The table lists the Poisson's ratio, elastic constant C11, elastic constant C44 and elastic constant C12 of 10 crystals of two elements, all calculated with RPBE in GPAW.

```json
[
  {"crystal": "GeO2", "structure": "rutile", "Poisson's ratio": 0.2417, "C11 (GPa)": 244.6, "C44 (GPa)": 128, "C12 (GPa)": 129.8},
  {"crystal": "SnO2", "structure": "rutile", "Poisson's ratio": 0.2787, "C11 (GPa)": 199.3, "C44 (GPa)": 83, "C12 (GPa)": 126.4},
  {"crystal": "HfRu", "structure": "CsCl type", "Poisson's ratio": 0.2851, "C11 (GPa)": 352.1, "C44 (GPa)": 77, "C12 (GPa)": 103.7},
  {"crystal": "ScGa", "structure": "CsCl type", "Poisson's ratio": 0.3129, "C11 (GPa)": 83.7, "C44 (GPa)": 60, "C12 (GPa)": 63.8},
  {"crystal": "ScPt", "structure": "CsCl type", "Poisson's ratio": 0.3553, "C11 (GPa)": 168.6, "C44 (GPa)": 50, "C12 (GPa)": 108.1},
  {"crystal": "SiGe", "structure": "P-6m2", "Poisson's ratio": 0.2006, "C11 (GPa)": 145.6, "C44 (GPa)": 45, "C12 (GPa)": 39.2},
  {"crystal": "Si3As4", "structure": "P-43m", "Poisson's ratio": 0.2154, "C11 (GPa)": 89.6, "C44 (GPa)": 45, "C12 (GPa)": 34.1},
  {"crystal": "ScRu", "structure": "CsCl type", "Poisson's ratio": 0.3282, "C11 (GPa)": 225.9, "C44 (GPa)": 41, "C12 (GPa)": 85.2},
  {"crystal": "LaP", "structure": "rock salt", "Poisson's ratio": 0.2403, "C11 (GPa)": 149.3, "C44 (GPa)": 34, "C12 (GPa)": 27.7},
  {"crystal": "Ge3As4", "structure": "P-43m", "Poisson's ratio": 0.2388, "C11 (GPa)": 71.2, "C44 (GPa)": 31, "C12 (GPa)": 28.3}
]
```

The elastic constant C12 ranges from 27.7 GPa for LaP up to 129.8 GPa for GeO2. Crystals with a higher elastic constant C12 tend to have a higher elastic constant C44 as well. ScRu and SiGe provide a counterexample. The elastic constant C12 of ScRu is higher (85.2 GPa against 39.2 GPa), but the elastic constant C44 of ScRu is lower (41 GPa against 45 GPa).